Crystals that contain nickel: degree of spin polarisation near the Fermi level and maximum atomic spin moment

For 11 crystals that contain nickel we calculated the degree of spin polarisation near the Fermi level and maximum atomic spin moment with PW91 in FLEUR. The values are set out in the following table. Relaxed structures from PBE served as the starting point for these calculations. The mean atomic mass column comes from the formula alone and involves no calculation.

```
crystal              mean atomic mass (u)  degree of spin polarisation (%)  max. spin moment of an atom (μB)
FeNi (CsCl type)                       57                               81                             2.808
Fe4CoNi2Pt (P4/mmm)                    74                               75                             2.805
Co3Ni2Ag (P-3m1)                       67                               71                             1.778
Co3Ni2Pd (P-3m1)                       67                               71                             1.784
Mn3Co2Ni (P4/mmm)                      57                               60                             3.223
NiPt (P4/mmm)                         127                               54                             0.756
Fe2Ni5Cu (Pmmm)                        59                               53                             2.921
AlCoNiPt (P4mm)                        85                               46                             1.270
FeNi (P4mm)                            57                               43                             2.658
CoNiPdRu (Pmmm)                        81                               17                             1.815
Mn3Ni3Ge2 (Amm2)                       61                               11                             2.181
```

In this table there is no clear relationship between degree of spin polarisation near the Fermi level and maximum atomic spin moment. NiPt and Fe2Ni5Cu are almost level on degree of spin polarisation near the Fermi level, at 54 % and 53 %, yet the maximum atomic spin moment is 0.756 μB for the one and 2.921 μB for the other. At the top of the range for degree of spin polarisation near the Fermi level is FeNi (CsCl type), with 81 %. At the bottom is Mn3Ni3Ge2, with 11 %.

These results say nothing about whether every crystal listed can be synthesised. Some are known only from calculation.